Listed: band gap and effective electron mass of 7 crystals that contain nitrogen, computed with PBEsol in GPAW. The mean atomic mass is given by the chemical formula alone and was not calculated.

```
crystal,structure,band gap (eV),mean atomic mass (u),electron mass (mₑ)
ZnAg2C4S4N4,C2/c,3.0,34.2,1.23
Zr3Si3N8,C2,1.5,33.6,0.65
AlBN2,P-4m2,2.9,16.5,0.43
Zr2HfN4,Imma,0.6,59.6,0.24
Zr5HfN8,R-3m,0.5,53.3,0.24
HfSi4PbN8,R3m,0.4,43.6,0.24
Ge5SnN8,R-3m,1.3,42.4,0.18
```

A tendency is seen: as the effective electron mass rises, the band gap mostly rises with it. Compare Zr5HfN8 (effective electron mass 0.24 mₑ, band gap 0.5 eV) with Ge5SnN8 (effective electron mass 0.18 mₑ, band gap 1.3 eV). Zr5HfN8 has the larger effective electron mass, yet the smaller band gap. The largest effective electron mass is found for ZnAg2C4S4N4 (1.23 mₑ), the smallest for Ge5SnN8 (0.18 mₑ).